The effective electron mass, density and mean nearest-neighbour distance of the 11 crystals that contain phosphorus in the following table are calculated values, obtained with optB88-vdW as implemented in CP2K.

| crystal | electron mass (mₑ) | density (g/cm³) | mean nearest-neighbour distance (Å) |
|---|---|---|---|
| AlIn2AsP2 (Cm) | 0.06 | 4.3 | 2.470 |
| ZnGeP2 (I-42d) | 0.08 | 4.0 | 2.378 |
| Al6GaAs6P (R3m) | 0.11 | 3.6 | 2.463 |
| AlInP2 (P-4m2) | 0.14 | 3.6 | 2.444 |
| Sn2PF (Pmn2_1) | 0.25 | 4.7 | 2.487 |
| Sr2PCl (R-3m) | 0.30 | 3.3 | 3.053 |
| Cu3P (ReO3 type) | 0.31 | 4.2 | 2.213 |
| InPS4 (I-4) | 0.35 | 3.1 | 2.143 |
| B2PN (R3m) | 0.42 | 3.1 | 1.700 |
| B2PN (Cmm2) | 0.43 | 2.1 | 1.564 |
| YPS4 (I-4) | 1.55 | 3.0 | 2.180 |

The effective electron mass ranges from 0.06 mₑ for AlIn2AsP2 up to 1.55 mₑ for YPS4. There is a general tendency for the effective electron mass to be smaller in crystals whose density is higher. This is not without exceptions. Sn2PF, whose density of 4.7 g/cm³ is higher than that of ZnGeP2 (4.0 g/cm³), has an effective electron mass of 0.25 mₑ, which is larger than the 0.08 mₑ of ZnGeP2. Another case of this kind is found in Cu3P and Al6GaAs6P. At 4.2 g/cm³, the density of Cu3P is higher than the 3.6 g/cm³ of Al6GaAs6P, but the effective electron mass of Cu3P, 0.31 mₑ, is larger than the 0.11 mₑ of Al6GaAs6P. The 3 crystals that contain aluminium have a mean effective electron mass of 0.10 mₑ, while the remaining ones average 0.46 mₑ.